The mean nearest-neighbour distance and density shown below were computed for 14 crystals with the rock-salt structure that contain sulfur using SevenNet-0 in SevenNet.

| crystal | mean nearest-neighbour distance (Å) | density (g/cm³) |
|---|---|---|
| MgS | 2.6118 | 2.63 |
| SrS | 3.0323 | 3.56 |
| ScS | 2.6115 | 3.59 |
| BaS | 3.2308 | 4.17 |
| MnS | 2.5633 | 4.29 |
| GeS | 2.7241 | 4.30 |
| TiS | 2.4853 | 4.32 |
| YS | 2.7706 | 4.72 |
| SnS | 2.9249 | 5.00 |
| CoS | 2.3390 | 5.90 |
| PbS | 3.0052 | 7.32 |
| YbS | 2.8338 | 7.48 |
| LuS | 2.6903 | 8.83 |
| ThS | 2.8550 | 9.42 |

There is no evident connection here between the density and the mean nearest-neighbour distance. When one element is replaced by the next down its group of the periodic table, the mean nearest-neighbour distance rises at each step: GeS 2.7241 Å, SnS 2.9249 Å, PbS 3.0052 Å.